### Volume per atom, bulk modulus, maximum zone-centre phonon frequency without LO shift and elastic constant C13 for a set of crystals of three elements

The table below lists the volume per atom, bulk modulus, maximum zone-centre phonon frequency without LO shift and elastic constant C13 of 8 crystals of three elements, as calculated with SevenNet-0 in SevenNet.

```
crystal   structure  volume per atom (Å³)  bulk modulus (GPa)  max. phonon at Γ, no LO shift (cm⁻¹)  C13 (GPa)
GaIn3H12       R-3m                 15.23               20.87                                  1369        8.8
In6AsP5       P-4m2                 26.87               55.98                                   307       39.1
HfTiC           R3m                 15.21              126.25                                   542       78.8
Hf5Al2C3       R-3m                 16.06              147.13                                   587      113.5
Hf4CN2       I4/mmm                 13.69              208.26                                   597      122.5
V3AlO6           R3                 10.27              181.31                                   604      136.3
CrMo2N     P6_3/mmc                 12.17              269.39                                   398      164.8
Hf6C5N        P-3m1                 12.42              253.24                                   659      174.3
```

Crystals with a higher elastic constant C13 are generally found to have a higher bulk modulus as well, although the trend is not followed in every case. An exception to this is found in V3AlO6 and Hf4CN2. The elastic constant C13 of V3AlO6 is higher (136.3 GPa against 122.5 GPa), yet its bulk modulus is lower, at 181.31 GPa compared with 208.26 GPa.

For the 3 crystals that contain nitrogen, the bulk modulus averages 243.63 GPa. The remaining crystals average 106.31 GPa. Of the crystals listed, CrMo2N has the highest bulk modulus (269.39 GPa), while GaIn3H12 has the lowest bulk modulus (20.87 GPa).